**Elastic constant C11, Young's modulus and lattice parameter a for crystals of space group P-43m that contain germanium**

This table holds elastic constant C11, Young's modulus and lattice parameter a of 13 crystals of space group P-43m that contain germanium, all worked out by calculation in UPET with PET-MAD-S 1.6.

| crystal | C11 (GPa) | Young's modulus (GPa) | a (Å) |
|---|---|---|---|
| Ta3SiGe4 | 84 | 6 | 5.77 |
| Ge7C | 134 | 129 | 5.40 |
| Zr4GeC3 | 182 | 107 | 5.31 |
| Si4Ge3C | 165 | 162 | 5.24 |
| Ti4GeC3 | 178 | 57 | 4.96 |
| Ge5C3 | 221 | 228 | 4.86 |
| Si7Ge | 138 | 134 | 5.47 |
| SiGe7 | 104 | 99 | 5.65 |
| Ti4PdPt3Ge4 | 203 | 163 | 5.94 |
| Hf4PdPt3Ge4 | 199 | 149 | 6.12 |
| Ge3Sn4C | 95 | 80 | 5.86 |
| Zr4PdPt3Ge4 | 189 | 135 | 6.17 |
| SiGe4Pb3 | 72 | 58 | 6.16 |

At the top of the range in lattice parameter a stands Zr4PdPt3Ge4, with 6.17 Å. At the bottom stands Ge5C3, with 4.86 Å. The lattice parameter a and the elastic constant C11 show no obvious connection here. A calculated crystal is not necessarily one that can be made, and some of those here exist only on paper.